### Computed band gap and electron affinity for a set of single layers

We begin with a table of 20 single layers. It shows the band gap and electron affinity of each crystal, calculated in GPAW with LDA. The geometry of each crystal was fixed in advance by a relaxation with PBEsol.

```
crystal,band gap (eV),electron affinity (eV)
NbRhS4,0.2,5.8
RhSbS4,0.2,5.7
GeSnSe2S2,0.4,5.7
KBiCl4,2.6,5.0
PtSnSe4,0.7,4.9
GaBiS3,1.3,4.8
SrBiTe2F,0.8,4.7
BiSb3Te4Se2,0.6,4.7
BiSb3Te4S2,0.7,4.6
BiSb3Te6,0.7,4.6
MnBi2Te4,0.4,4.5
AlBSb2,0.6,4.3
WS2,1.9,4.0
MgCdI4,2.4,4.0
MoTe2,1.2,3.9
InS,1.9,3.9
InTe,1.2,3.7
AlBP2,1.7,3.6
Ba3SO6,3.0,1.7
AlBN2,4.1,1.6
```

- Of the crystals in the table, NbRhS4 has the largest electron affinity, 5.8 eV, and AlBN2 has the smallest, 1.6 eV.
- There is a general tendency for the band gap to be smaller where the electron affinity is larger.
- The tendency does not hold for every pair. Compare KBiCl4 and AlBSb2: KBiCl4 has the larger electron affinity (5.0 eV against 4.3 eV), while its band gap is larger (2.6 eV against 0.6 eV).
- The 3 crystals that contain boron have a mean electron affinity of 3.2 eV, while the others have a mean of 4.5 eV.